# Crystals of space group P6_3/mmc that contain carbon compared by lattice parameters a

This table collects 9 crystals of space group P6_3/mmc that contain carbon together with their lattice parameters a. The values come from calculations with LDA, run in VASP. Unlike the other columns, the mean atomic mass is not calculated from the crystal structure but from the formula alone.

| crystal | mean atomic mass (u) | a (Å) |
|---|---|---|
| MgCN2 | 16.08 | 3.20 |
| C | 12.01 | 2.49 |
| SiC | 20.05 | 3.07 |
| Ti2GaC | 44.37 | 3.02 |
| V2AlC | 35.22 | 2.87 |
| SnC | 65.36 | 3.56 |
| Nb2SnC | 79.13 | 3.22 |
| Ti2InC | 55.64 | 3.09 |
| Hf2SnC | 121.93 | 3.29 |

The lattice parameter a runs from 2.49 Å for C up to 3.56 Å for SnC. Crystals with a higher mean atomic mass mostly have a larger lattice parameter a as well. Ti2GaC and MgCN2 go against this. With 44.37 u, Ti2GaC has the higher mean atomic mass (for MgCN2 it is 16.08 u), but the lattice parameter a of Ti2GaC, 3.02 Å, is smaller than that of MgCN2, 3.20 Å.